### Calculated minimum direct gaps for crystals of space group P2/m

Let's look at 6 crystals of space group P2/m. We use GPAW 26.7.0 with r2SCAN to calculate their minimum direct gaps, and the table sums them up. Before these calculations, we relax the crystal structures with a different method, LDA. The mean atomic mass in the table doesn't come from the calculations. We get it straight from the formula.

```
crystal   minimum direct gap (eV)  mean atomic mass (u)
CuSbI4                      0.719                 115.5
CuSbBr4                     1.090                  84.2
CuSbCl4                     1.304                  54.5
ScCdS2Cl                    1.327                  51.4
InCdS2Cl                    1.372                  65.4
AlCdS2Cl                    2.322                  47.8
```

The minimum direct gap runs from 0.719 eV for CuSbI4 up to 2.322 eV for AlCdS2Cl. When the minimum direct gap goes up, the mean atomic mass mostly goes down.

Not every pair follows it. InCdS2Cl has a minimum direct gap of 1.372 eV and CuSbCl4 one of 1.304 eV, but the mean atomic mass of InCdS2Cl is 65.4 u, which is higher than the 54.5 u of CuSbCl4. CuSbCl4 1.304 eV, CuSbBr4 1.090 eV, CuSbI4 0.719 eV: we swap one element for the next one down its group, and the minimum direct gap goes down at every step. Averaging the minimum direct gap over the 3 crystals that contain sulfur gives 1.674 eV. Over the remaining crystals it gives 1.038 eV.

Whether all of these crystals can be made is something these calculations do not show. A few exist only on paper.